# Computed outward shift of the neighbours, maximum shift of a host atom and density of states near the Fermi level in point defects in crystals that contain carbon

For 18 point defects in crystals that contain carbon, we collect here the outward shift of the neighbours, maximum shift of a host atom and density of states near the Fermi level as obtained from PBE calculations carried out in Quantum ESPRESSO 7.5.

```
crystal    crystal structure                                              defect  mean outward shift of neighbours (Å)  max. shift of a host atom (Å)  DOS within 0.4 eV of the Fermi level (states/eV per atom)
ZrHfC2                  R-3m                 Hf-on-Zr antisite, cell of 28 atoms                                 −0.01                            0.0                                                      0.154
TaWCN                   Pmm2                        Ta vacancy, cell of 31 atoms                                  0.10                            0.1                                                      0.210
Si5Ge2C3                P3m1    Si-on-C antisite (site 1 of 3), cell of 30 atoms                                  0.30                            0.3                                                      0.220
ZrHfCN                   R3m                   C-on-N antisite, cell of 28 atoms                                 −0.01                            0.0                                                      0.235
Ti4C3N                  R-3m     N-on-C antisite (site 1 of 2), cell of 32 atoms                                  0.00                            0.0                                                      0.252
ZrTaC2                P4/mmm                 Ta-on-Zr antisite, cell of 32 atoms                                 −0.04                            0.0                                                      0.273
Zr2CN                  P-3m1           C vacancy (site 1 of 2), cell of 35 atoms                                  0.11                            0.1                                                      0.276
HfTa3C4                 R-3m                        Hf vacancy, cell of 31 atoms                                  0.06                            0.1                                                      0.282
Hf5CN4                  R-3m           N vacancy (site 2 of 2), cell of 29 atoms                                  0.05                            0.1                                                      0.286
TiNbCN                   R3m                        Nb vacancy, cell of 27 atoms                                  0.04                            0.1                                                      0.296
MoSi2C3                 P3m1          Si vacancy (site 2 of 2), cell of 23 atoms                                  0.21                            0.3                                                      0.313
Ti2CN                 P4/mmm                         C vacancy, cell of 31 atoms                                  0.09                            0.1                                                      0.329
Nb4CN3                    Cm  Nb vacancy (next to 1 C and 5 N), cell of 23 atoms                                  0.15                            0.2                                                      0.362
Ta2Nb2CN3               P3m1           N vacancy (site 1 of 3), cell of 31 atoms                                 −0.01                            0.0                                                      0.363
Nb2VCN2               I4/mmm                         V vacancy, cell of 29 atoms                                  0.05                            0.1                                                      0.397
Hf2InC              P6_3/mmc                        Hf vacancy, cell of 31 atoms                                  0.11                            0.1                                                      0.419
TiNbAlC                P-3m1                  C-on-Al antisite, cell of 32 atoms                                 −0.01                            0.1                                                      0.433
V3CN2                  P-3m1                         C vacancy, cell of 23 atoms                                  0.09                            0.1                                                      0.750
```

On the whole, the maximum shift of a host atom is larger where the outward shift of the neighbours is larger, although the trend is not strict. Among the departures from this tendency is the N-on-C antisite in Ti4C3N. Its outward shift of the neighbours of 0.00 Å exceeds the −0.01 Å of the C-on-Al antisite in TiNbAlC, whereas its maximum shift of a host atom (0.0 Å) is smaller than the 0.1 Å found for the C-on-Al antisite in TiNbAlC. In terms of outward shift of the neighbours, the table spans from the Ta-on-Zr antisite in ZrTaC2, at −0.04 Å, up to the Si-on-C antisite in Si5Ge2C3, at 0.30 Å.